Below are 7 crystals that contain bromine. Their band gaps come from calculations with PBE+D3, run in Quantum ESPRESSO. These results rest on structures relaxed with PBE, which is another method than the one used here. The mean atomic mass follows from the formula alone. No calculation of the crystal is needed for it.

| crystal | structure | mean atomic mass (u) | band gap (eV) |
|---|---|---|---|
| Li2BrCl | R-3m | 32.3 | 5.012 |
| Na2LiBr2Cl | P3m1 | 41.4 | 4.284 |
| Rb3BrCl2 | P-6m2 | 67.9 | 4.227 |
| Cs3Rb2KBr3Cl3 | Cmm2 | 79.6 | 4.239 |
| Cs3BrCl2 | P-6m2 | 91.6 | 4.363 |
| Cd2AsBr | P3m1 | 94.9 | 0.000 |
| RbAgIBr | R3m | 100.0 | 2.099 |

The band gap and the mean atomic mass tend to move in opposite directions. A crystal with a larger band gap usually has a lower mean atomic mass. Cs3BrCl2 and Rb3BrCl2 go against this tendency. Cs3BrCl2 has the larger band gap of the two (4.363 eV and 4.227 eV), but its mean atomic mass of 91.6 u is higher than that of Rb3BrCl2, which is 67.9 u. Compare Na2LiBr2Cl with Cs3BrCl2. With a band gap of 4.284 eV and 4.363 eV, the two are close. With a mean atomic mass of 41.4 u and 91.6 u, they are not.